# Films that contain caesium: minimum direct gap, electron affinity and ionisation energy

Each row gives the calculated minimum direct gap, electron affinity and ionisation energy of one of 6 films that contain caesium (r2SCAN, GPAW). Each structure was first relaxed with PBEsol.

```
crystal            crystal structure                     film  minimum direct gap (eV)  electron affinity (eV)  ionisation energy (eV)
Cs2PdF6(110)                   Fm-3m                    6.3 Å                      2.9                     4.7                   7.538
Cs2HfCl6(110)                  Fm-3m                   10.9 Å                      4.5                     3.0                   7.494
CsCl(110)                  CsCl type                   11.5 Å                      5.3                     0.5                   5.710
Cs2Ga2Br3Cl3(110)               Fmm2                   15.0 Å                      1.4                     4.5                   5.680
CsI(001)                   rock salt                    3.8 Å                      4.6                     0.9                   5.576
CsKH2(001)                         –  11 Å, Cs at the surface                      2.8                     0.3                   2.056
```

The ionisation energy ranges from 2.056 eV for CsKH2(001) to 7.538 eV for Cs2PdF6(110). The electron affinity mostly rises with the ionisation energy: a higher ionisation energy tends to come with a larger electron affinity. Compare Cs2HfCl6(110) and Cs2Ga2Br3Cl3(110): the ionisation energy is 7.494 eV against 5.680 eV, so higher for Cs2HfCl6(110), but the electron affinity of Cs2HfCl6(110), 3.0 eV, is smaller than the 4.5 eV of Cs2Ga2Br3Cl3(110). CsCl(110) and Cs2Ga2Br3Cl3(110) almost match in ionisation energy (5.710 eV against 5.680 eV). Their electron affinities, 0.5 eV and 4.5 eV, do not.